Results for point defects in crystals that contain copper: density of states near the Fermi level and outward shift of the neighbours

Here we turn to 7 point defects in crystals that contain copper. Their density of states near the Fermi level and outward shift of the neighbours, as listed in the table, come from calculations with r2SCAN+D3(BJ)-ATM performed in the unnamed plane-wave code.

| crystal | crystal structure | defect | DOS within 0.4 eV of the Fermi level (states/eV per atom) | mean outward shift of neighbours (Å) |
|---|---|---|---|---|
| CuPd2Sn | P4/mmm | Sn-on-Cu antisite, cell of 32 atoms | 0.42 | 0.055 |
| In5CuSe8 | F-43m | Cu-on-Se antisite (next to 1 Cu and 3 In), cell of 28 atoms | 0.19 | 0.008 |
| AlCu3 | Fm-3m | Al-on-Cu antisite (next to 8 Cu), cell of 32 atoms | 0.26 | 0.001 |
| Cu2AuPd6Sn3 | Pmmm | Cu vacancy, cell of 23 atoms | 0.38 | -0.015 |
| CuAuSn2 | P3m1 | Cu-on-Sn antisite (site 4 of 6), cell of 36 atoms | 0.33 | -0.055 |
| Cu4Pd | I4/m | Pd vacancy, cell of 29 atoms | 0.30 | -0.061 |
| CuSn | NiAs type | Cu vacancy, cell of 31 atoms | 0.29 | -0.065 |

Of the crystals listed, the Sn-on-Cu antisite in CuPd2Sn has the largest outward shift of the neighbours, at 0.055 Å, and the Cu vacancy in CuSn the smallest, at -0.065 Å. No clear relation between outward shift of the neighbours and density of states near the Fermi level emerges from this table.